**Crystals that contain lanthanum compared by elastic constant C11 and longitudinal speed of sound**

Using PET-OMat-S in UPET, we obtained the elastic constant C11 and longitudinal speed of sound of 8 crystals that contain lanthanum. The table shows them.

```
crystal,structure,C11 (GPa),longitudinal speed of sound (km/s)
La2AlFeO6,Fm-3m,298.24,6.8
LaAlFe2O6,R3,281.13,6.7
LaFeRu2O6,R3,263.18,5.8
La2AlFeO6,P4/mmm,253.87,6.4
LiLaSb2O7,I-4m2,207.04,5.0
LaCu2Si,R-3m,162.87,4.5
LaCd2Ge2,P-3m1,96.64,3.5
LaNdBi2,R-3m,77.50,3.1
```

A trend links the two properties. When the longitudinal speed of sound is higher, the elastic constant C11 is usually higher as well. Compare La2AlFeO6 (P4/mmm) with LaFeRu2O6. The longitudinal speed of sound of La2AlFeO6 (P4/mmm) is higher, at 6.4 km/s against 5.8 km/s. But its elastic constant C11 is lower, at 253.87 GPa against 263.18 GPa. The 5 crystals that contain oxygen have a mean longitudinal speed of sound of 6.1 km/s. The others have a mean of 3.7 km/s.